## Calculated mean nearest-neighbour distance and band gap of single layers that contain iodine

Using the unnamed code with r2SCAN, we calculated the mean nearest-neighbour distance and band gap of 7 single layers that contain iodine. Here are the numbers.

```
crystal    mean nearest-neighbour distance (Å)  band gap (eV)
BaSr3I4F4                                 2.83           5.06
CdI2                                      2.82           3.20
MgI2                                      2.75           4.34
ZrPI                                      2.72           2.05
AlPd5I2                                   2.69           0.00
WPI                                       2.57           0.00
CuI2                                      2.55           0.00
```

As a rule of thumb for this table, the larger the band gap, the larger the mean nearest-neighbour distance, although the trend is not strict. The trend does not hold for MgI2 and CdI2. The band gap is 4.34 eV for MgI2 and 3.20 eV for CdI2, while the mean nearest-neighbour distance is 2.75 Å for MgI2, which is smaller than the 2.82 Å of CdI2.